All entries in the table come from PBE calculations in VASP 6.6.1 and give the maximum zone-centre phonon frequency without LO shift, volume per atom and net spin moment per atom of 7 crystals with the Heusler structure that contain silicon.

| crystal | max. phonon at Γ, no LO shift (cm⁻¹) | volume per atom (Å³) | net moment per atom (μB) |
|---|---|---|---|
| VCo2Si | 310 | 11.396 | 0.74 |
| FeRu2Si | 290 | 12.857 | 0.97 |
| Mn2FeSi | 355 | 10.962 | 0.54 |
| Ru2ReSi | 216 | 13.904 | 0.37 |
| FeNi2Si | 278 | 11.276 | 0.77 |
| CrCo2Si | 306 | 11.163 | 1.00 |
| FeCo2Si | 313 | 11.087 | 1.35 |

The maximum zone-centre phonon frequency without LO shift is highest for Mn2FeSi, at 355 cm⁻¹, and lowest for Ru2ReSi, at 216 cm⁻¹. The maximum zone-centre phonon frequency without LO shift is usually lower where the volume per atom is larger. Compared with FeNi2Si, VCo2Si has a larger volume per atom (11.396 Å³ versus 11.276 Å³) and yet a higher maximum zone-centre phonon frequency without LO shift (310 cm⁻¹ versus 278 cm⁻¹).

With PBE, calculated volumes are usually a little too large. The densities are correspondingly a little too low.